# Calculated surface energy and mean nearest-neighbour distance of films that contain silicon

This table gives the surface energy and mean nearest-neighbour distance of 6 films that contain silicon. All values were calculated with MACE-MPA-0 using MACE.

| crystal | crystal structure | film | surface energy (J/m²) | mean nearest-neighbour distance (Å) |
|---|---|---|---|---|
| Si3SnC4(11-20) | P3m1 | 4.8 Å | 1.89 | 1.861 |
| CoPtSi2(100) | Pmn2_1 | 5.1 Å | 1.80 | 2.280 |
| CoSi(110) | CsCl type | 7.8 Å | 1.12 | 2.343 |
| LiZrSiAs(100) | P4/nmm | 3.6 Å | 1.24 | 2.513 |
| ZrTiSi4(110) | F222 | 8.6 Å | 1.98 | 2.548 |
| WSiGe(100) | Ibam | 8.0 Å | 1.78 | 2.564 |

The surface energy ranges from 1.12 J/m² for CoSi(110) to 1.98 J/m² for ZrTiSi4(110). In this table I see no clear relation between the surface energy and the mean nearest-neighbour distance.